Crystals that contain phosphorus: calculated band gaps

The table lists the band gaps of 8 crystals that contain phosphorus, calculated with LDA in SIESTA. The geometries were taken from an earlier relaxation with r2SCAN. Mean atomic masses were determined from the formulae and are not outputs of the calculations.

```
crystal            band gap (eV)  mean atomic mass (u)
ScPO4 (I4_1/amd)            4.42                  23.3
Al2Ga3P5 (R3m)              1.45                  41.8
Al2In6AsP7 (P3m1)           0.90                  64.7
Ga4SbP3 (P6_3mc)            0.49                  61.7
TaNbP2 (Pc)                 0.00                  84.0
Ta2P3 (P-6m2)               0.00                  91.0
Sb4PIO4 (C2/m)              0.00                  70.9
Ga5SbAs3P (R3m)             0.00                  72.6
```

On the whole, the mean atomic mass is lower where the band gap is larger, although the tendency is not strict. One departure from this is found for Al2In6AsP7 compared with Ga4SbP3. The band gap is larger for Al2In6AsP7 (0.90 eV against 0.49 eV), but the mean atomic mass is higher (64.7 u against 61.7 u). With LDA, band gaps are usually found to be smaller than measured values.